In the unnamed code, with PBEsol, the density of states near the Fermi level, change in volume per atom and substitution energy were calculated for 6 point defects in crystals that contain yttrium, and the table reports the results.

| crystal | crystal structure | defect | DOS within 0.4 eV of the Fermi level (states/eV per atom) | change in volume (%) | substitution energy (eV) |
|---|---|---|---|---|---|
| YB4 | P4/mbm | Ga-doped, cell of 40 atoms | 0.13 | 4.1 | 4.819 |
| Y3Pt4 | R-3 | In-doped, cell of 28 atoms | 0.51 | 1.4 | 2.084 |
| Y3SnC | Pm-3m | In-doped, cell of 40 atoms | 0.41 | 0.2 | 0.516 |
| YSi3 | I4/mmm | As-doped, cell of 32 atoms | 0.38 | 0.8 | 0.071 |
| YMgAg | P-62m | Au-doped, cell of 27 atoms | 0.84 | −0.4 | −1.256 |
| Th3YP8 | Pm | As-doped, cell of 24 atoms | 0.39 | 0.7 | 0.128 |

- The highest substitution energy in the table belongs to Ga-doped YB4 (4.819 eV), the lowest to Au-doped YMgAg (−1.256 eV).
- Where the change in volume per atom is larger, the substitution energy is usually higher too.
- An exception is As-doped YSi3 against In-doped Y3SnC: As-doped YSi3 has the larger change in volume per atom of the two (0.8 % against 0.2 %), yet its substitution energy of 0.071 eV is lower than that of In-doped Y3SnC (0.516 eV).

For the defects, which are neutral, the energies assume that atoms are exchanged with the pure elements.